The table below lists the maximum atomic spin moment and gap between filled and empty levels of 11 point defects in crystals that contain fluorine, which I calculated with HSE06@PBE in GPAW. The geometries used here come from an earlier relaxation with PBEsol, which is a different method.

```
crystal,crystal structure,defect,max. spin moment of an atom (μB),gap between filled and empty levels (eV)
LaOF,P4/nmm,"F vacancy, cell of 23 atoms",0.046,1.353
PbF2,Immm,"6.25% O, +1.6% biaxial strain in the (110) plane",0.291,0.781
TlPF6,R-3m,"Cd-doped, −1% biaxial strain in the (0001) plane, cell of 32 atoms",0.334,1.638
CsBrF4,Immm,"Se-doped, cell of 24 atoms",0.343,2.644
CsHClF,Ima2,"Se-doped, cell of 32 atoms",0.344,1.800
PH4F,P6_3mc,"H vacancy (next to 1 P), cell of 35 atoms",0.353,3.279
KMgF3,cubic perovskite,"Hg-doped, cell of 35 atoms",0.437,1.328
Rb2MgF4,I4/mmm,"Au-doped, cell of 35 atoms",0.620,2.464
BeF2,P6_222,"Au-doped, cell of 27 atoms",0.633,2.934
CdSnF6,R-3,"Sn vacancy, +1.2% biaxial strain in the (0001) plane, cell of 31 atoms",0.734,3.494
LiNbF6,R-3,"Ru-doped, cell of 32 atoms",2.106,3.809
```

Broadly, I see gap between filled and empty levels and maximum atomic spin moment rising and falling together here, in the sense that a larger gap between filled and empty levels tends to come with a larger maximum atomic spin moment. Not every pair fits. For Se-doped CsBrF4 and Hg-doped KMgF3 the gap between filled and empty levels is 2.644 eV and 1.328 eV, the maximum atomic spin moment 0.343 μB and 0.437 μB, so Se-doped CsBrF4 has the smaller maximum atomic spin moment in spite of its larger gap between filled and empty levels. The maximum atomic spin moment ranges from 0.046 μB for the F vacancy in LaOF up to 2.106 μB for Ru-doped LiNbF6.